The table lists mean nearest-neighbour distance, minimum direct gap and lattice parameter b for 6 crystals of space group P222, calculated with r2SCAN in VASP.

| crystal | mean nearest-neighbour distance (Å) | minimum direct gap (eV) | b (Å) |
|---|---|---|---|
| Mg2Cd3Hg3S8 | 2.4910 | 1.32 | 5.860 |
| GaInCdSe4 | 2.4899 | 1.33 | 5.833 |
| Mg2Cd3Hg3Se8 | 2.6103 | 0.83 | 6.124 |
| GaInCdS4 | 2.3563 | 2.00 | 5.607 |
| Mg2Cd3Hg3Te8 | 2.8143 | 0.87 | 6.553 |
| GaInCdTe4 | 2.7052 | 1.00 | 6.268 |

Ranked by mean nearest-neighbour distance, the crystals stand in the same order as ranked by lattice parameter b, with no exception. The lattice parameter b grows steadily down the group: Mg2Cd3Hg3S8 5.860 Å, Mg2Cd3Hg3Se8 6.124 Å, Mg2Cd3Hg3Te8 6.553 Å.